### Band gaps for a set of crystals of four elements

Given below are band gaps of 7 crystals of four elements, as calculated with LAK using VASP 6.6.1. The crystal structures had been relaxed with a different method, PBEsol, before these calculations. The mean atomic mass is given by the chemical formula alone and was not calculated.

| crystal | structure | mean atomic mass (u) | band gap (eV) |
|---|---|---|---|
| KLiI2O8 | R-3m | 35.7 | 2.81 |
| InSi2SbO8 | I-4m2 | 35.1 | 2.10 |
| YScInN3 | Cmmm | 48.5 | 1.18 |
| Zn3Pb2SeS4 | R3m | 81.8 | 0.78 |
| SrCaRu4P4 | Cmmm | 65.6 | 0.00 |
| Ga2Ag2Te3Se | Fmm2 | 102.1 | 0.00 |
| Co2IrRuSi8 | Cmmm | 53.0 | 0.00 |

A tendency is seen: as the band gap rises, the mean atomic mass mostly falls. Compare Zn3Pb2SeS4 (band gap 0.78 eV, mean atomic mass 81.8 u) with Co2IrRuSi8 (band gap 0.00 eV, mean atomic mass 53.0 u). Zn3Pb2SeS4 has the larger band gap, yet the higher mean atomic mass.